# Computed density, formation energy and volume per atom across crystals of space group I4/mmm

Calculations with optB88-vdW in SIESTA 5.4.2 give the density, formation energy and volume per atom of 8 crystals of space group I4/mmm, collected in the table below.

```
crystal   density (g/cm³)  formation energy (eV/atom)  volume per atom (Å³)
Ta2O5                5.50                      -2.957                19.064
K2MgI4               3.58                      -1.813                40.475
ZrHf2C3             10.49                      -1.109                12.774
Bi2SeO2              8.95                      -1.108                19.637
BaCr2As2             5.96                      -0.557                21.793
ZnPb2Se3             7.32                      -0.539                27.097
ScAg2                7.69                      -0.345                18.772
NiCu2Ag              9.32                       0.147                13.075
```

- Where the volume per atom is larger, the density is mostly lower.
- Not every pair fits. With a volume per atom of 27.097 Å³, ZnPb2Se3 is ahead of Ta2O5 at 19.064 Å³, but its density of 7.32 g/cm³ is higher than the 5.50 g/cm³ of Ta2O5.
- Despite the larger volume per atom of ZnPb2Se3, its density exceeds that of Ta2O5. The reason is that its atoms average 119 u, compared with 63 u for Ta2O5.